# Worked example: density of states near the Fermi level, lattice parameter a and density of crystals of space group I4/mmm that contain carbon

The density of states near the Fermi level, lattice parameter a and density of 8 crystals of space group I4/mmm that contain carbon appear in the table that follows. They come from calculations with optB88-vdW, carried out in CP2K. The mean atomic mass is not a result of the calculations. It follows directly from the chemical formula.

```
crystal   DOS within 0.2 eV of the Fermi level (states/eV per atom)  mean atomic mass (u)   a (Å)  density (g/cm³)
Hf2WC3                                                        0.356                 96.14  3.2159           13.646
Nb2W2C3                                                       0.520                 84.22  4.3718           11.603
Hf2Nb2C3                                                      0.644                 82.69  4.5628           10.297
ZrHf2C3                                                       0.132                 80.71  3.3036           10.513
Hf2TiC3                                                       0.136                 73.48  3.2269           10.317
HfTi2CN2                                                      0.387                 52.37  3.1256            8.214
Nb2Si2C3                                                      0.507                 39.72  4.2586            5.718
Ti2VCN2                                                       0.424                 31.12  2.9701            5.486
```

As a general tendency, where the density is higher, the mean atomic mass is higher too. Compare ZrHf2C3 with Hf2Nb2C3: ZrHf2C3 has the higher density, 10.513 g/cm³ as against 10.297 g/cm³, and yet its mean atomic mass (80.71 u) is lower than that of Hf2Nb2C3 (82.69 u). Of all the crystals listed, Hf2WC3 has the highest density (13.646 g/cm³) and Ti2VCN2 the lowest (5.486 g/cm³). Splitting the table, the mean density is 10.597 g/cm³ for the 5 crystals that contain hafnium and 7.602 g/cm³ for the remaining ones.